Computed band gap, electron affinity and ionisation energy for films with (010) faces

The band gap, electron affinity and ionisation energy of 10 films with (010) faces were computed with LDA. SIESTA 5.4.2 was used for all runs, and the table shows the results. Relaxation of the structures was done earlier, with PBEsol.

| crystal | crystal structure | film | band gap (eV) | electron affinity (eV) | ionisation energy (eV) |
|---|---|---|---|---|---|
| CaF2(010) | Pnma | 3.6 Å | 8.033 | 1.306 | 9.3 |
| CsPbBr3(010) | Pnma | 6.8 Å | 3.375 | 2.409 | 5.8 |
| AlBN2(010) | Cm | 5.4 Å | 2.191 | 3.156 | 5.3 |
| ZnSiN2(010) | Pna2_1 | 12.5 Å | 2.788 | 3.445 | 6.2 |
| Pb5SeS4(010) | Immm | 8.9 Å | 0.799 | 3.852 | 4.7 |
| ZrHfO4(010) | Pc | 10.1 Å | 3.332 | 3.879 | 7.2 |
| SiGe3(010) | Imm2 | 13.1 Å, H-capped | 0.332 | 3.985 | 4.3 |
| ZnCd3Se2S2(010) | Cm | 8.3 Å | 1.941 | 4.155 | 6.1 |
| HfZn2SnO6(010) | P2_1/c | 5.4 Å | 1.694 | 4.683 | 6.4 |
| TlBiCl4(010) | Cmmm | 20.2 Å | 1.592 | 5.051 | 6.6 |

In general, a larger band gap goes with a smaller electron affinity. ZnCd3Se2S2(010) and Pb5SeS4(010) go against this. ZnCd3Se2S2(010) has a larger band gap (1.941 eV against 0.799 eV), yet its electron affinity is larger (4.155 eV against 3.852 eV). ZrHfO4(010) and AlBN2(010) also break the trend. ZrHfO4(010) has the larger band gap (3.332 eV against 2.191 eV), but its electron affinity is larger (3.879 eV against 3.156 eV). The electron affinity is largest for TlBiCl4(010) (5.051 eV) and smallest for CaF2(010) (1.306 eV).